This table gives calculated values, not measured ones: the change in volume per atom, substitution energy and distance to the site's neighbours of 14 point defects in crystals that contain magnesium, obtained with PBE in VASP 6.6.1.

```
crystal	crystal structure	defect	change in volume (%)	substitution energy (eV)	mean distance to neighbours (Å)
Mg3ZnHg2S6	P3m1	Li-doped, cell of 36 atoms	-1.81	-1.1	2.422
MgCuAs	P4/nmm	Ni-doped, cell of 24 atoms	-0.93	-0.3	2.718
Mg3Zn2CdO6	P3m1	F-doped, cell of 36 atoms	1.76	-0.2	2.294
Mg6HgSn	P4/mmm	Ga-doped, cell of 32 atoms	-0.99	0.2	3.112
Mg2CuAgSb2	R3m	Mn-doped, cell of 24 atoms	0.53	0.6	2.754
Mg2TeSe	P-4m2	Br-doped, cell of 32 atoms	-0.36	0.6	2.817
MgZnCd2Te4	I-4	Au-doped, cell of 32 atoms	-1.00	1.5	2.779
MgZnCd2Se4	I-4	Na-doped, cell of 32 atoms	1.20	1.8	2.780
Mg4GeSnO8	P3m1	Zn-doped, cell of 28 atoms	0.36	3.0	2.259
Mg2SiSnN4	I-4	Cu-doped, cell of 32 atoms	-0.57	3.3	2.112
Mg2Zn3O5	R-3m	Ag-doped, cell of 40 atoms	1.43	3.3	2.293
Mg5ZnO6	C2/m	Cl-doped, cell of 24 atoms	9.41	6.1	2.406
MgHf2IN3	P4/mmm	Bi-doped, cell of 28 atoms	2.10	6.5	2.389
MgF2	rutile	Ag-doped, +1.5% biaxial strain in the (001) plane, cell of 24 atoms	3.03	7.8	2.221
```

Li-doped Mg3ZnHg2S6 marks the lower end of the change in volume per atom values with -1.81 %, and Cl-doped Mg5ZnO6 the upper end with 9.41 %. The table shows a tendency for the change in volume per atom to increase along with the substitution energy. The tendency does not hold between Cu-doped Mg2SiSnN4 and F-doped Mg3Zn2CdO6: the substitution energy is 3.3 eV for Cu-doped Mg2SiSnN4 and -0.2 eV for F-doped Mg3Zn2CdO6, but the change in volume per atom is -0.57 % for Cu-doped Mg2SiSnN4 and 1.76 % for F-doped Mg3Zn2CdO6, so Cu-doped Mg2SiSnN4 has the smaller change in volume per atom. For the 4 crystals that contain oxygen, the mean change in volume per atom comes to 3.24 %. The remaining crystals average 0.12 %. Defect energies here are for neutral defects, with the pure elements as the reference for added or removed atoms.